### Crystals that contain tantalum, calculated formation energy and density

In the table below, 11 crystals that contain tantalum are listed together with their formation energy and density, which were calculated with PBE using VASP.

```
crystal     structure  formation energy (eV/atom)  density (g/cm³)
Ta2O5            C2/c                       -2.85              8.4
ScTaSn2O6      P4/mmm                       -2.24              6.8
ZrTaNbN3           Cm                       -1.29             10.1
Ta5NbN6          Imm2                       -1.18             13.0
Hf3TaNb2C6      P-3m1                       -0.85             11.4
Hf2TaNbC4        Imma                       -0.85             11.9
Ta5WN6          P-31m                       -0.82             15.0
HfTaVC3          C2/c                       -0.66             11.3
HfTaMoC3         C2/c                       -0.54             12.0
Ta3Co2Mo         Fmm2                       -0.19             13.8
Ta12Ga3Ge        Fm-3                       -0.09             14.6
```

The lowest density is obtained for ScTaSn2O6, with 6.8 g/cm³, and the highest for Ta5WN6, with 15.0 g/cm³. For most entries, a higher density is accompanied by a higher formation energy. Ta5NbN6 and HfTaVC3 run against this tendency. Although Ta5NbN6 has the higher density (13.0 g/cm³, compared with 11.3 g/cm³ for HfTaVC3), its formation energy of -1.18 eV/atom is lower than the -0.66 eV/atom of HfTaVC3.